The shear modulus, elastic constant C13 and elastic constant C33 below were calculated for 7 crystals that contain carbon with SevenNet-l3i5, using SevenNet.

```
crystal,shear modulus (GPa),C13 (GPa),C33 (GPa)
LiAuB2C2 (P-3m1),49.1,-9,89.72
Sr2Sc2As2C (P-6m2),20.8,34,128.70
GePb2C (P-4m2),13.7,38,66.05
Zr3C2N (I4/mmm),140.8,121,457.39
TiNb2CN2 (P-6m2),107.0,123,623.68
Ti2Ta5SiC6 (R3m),113.9,174,357.94
ZrVWC2 (R3m),94.5,184,339.88
```

Zr3C2N has the highest shear modulus in the table, 140.8 GPa, and GePb2C the lowest shear modulus, 13.7 GPa. In most cases, a crystal with a higher elastic constant C33 also has a higher shear modulus. Compare Sr2Sc2As2C and LiAuB2C2: the elastic constant C33 of Sr2Sc2As2C is higher (128.70 GPa against 89.72 GPa), but its shear modulus is lower (20.8 GPa against 49.1 GPa).